The distance to the site's neighbours and change in volume per atom of point defects in crystals that contain lead

The table below lists the distance to the site's neighbours and change in volume per atom of 14 point defects in crystals that contain lead, which we calculate with r2SCAN+rVV10 in the unnamed plane-wave code.

```
crystal,crystal structure,defect,mean distance to neighbours (Å),change in volume (%)
Al2PbO4,Ama2,"Ge-doped, cell of 42 atoms",1.751,0.379
Si3Ge6SnPb2,P31m,"Ga-doped, cell of 36 atoms",2.420,-2.403
PbS,rock salt,6.25% Ir,2.481,-2.740
CaHf2PbO6,Imm2,"Ag-doped, cell of 40 atoms",2.560,-0.389
PbO2,Pa-3,"Cl-doped, cell of 24 atoms",2.596,5.179
TaPbS2,P6_3/mmc,12.5% Ga,2.845,-1.230
Sn4Pb2Se3S3,Pm,"P-doped, cell of 24 atoms",2.865,-3.117
Pb6Te2Se3S,P3m1,"Sb-doped, cell of 36 atoms",2.936,-0.506
Pb7Se2S5,P-1,"Au-doped, cell of 28 atoms",2.947,-1.783
Pb3Se2S,Immm,"Ga-doped, cell of 30 atoms",2.971,-2.045
Sn2Pb4Te5Se,P3m1,"Sb-doped, cell of 36 atoms",3.044,-0.120
PbSe,rock salt,"Te-doped, cell of 32 atoms",3.072,-0.564
PbI2,P3m1,"Te-doped, cell of 36 atoms",3.110,-1.022
PbTe,rock salt,"Cd-doped, cell of 32 atoms",3.122,-1.173
```

The distance to the site's neighbours is largest for Cd-doped PbTe, at 3.122 Å, and smallest for Ge-doped Al2PbO4, at 1.751 Å. Across the table, the change in volume per atom gives no clear indication of the distance to the site's neighbours. For the crystals that contain oxygen, 3 in number, the mean distance to the site's neighbours is 2.302 Å, while the remaining crystals average 2.892 Å.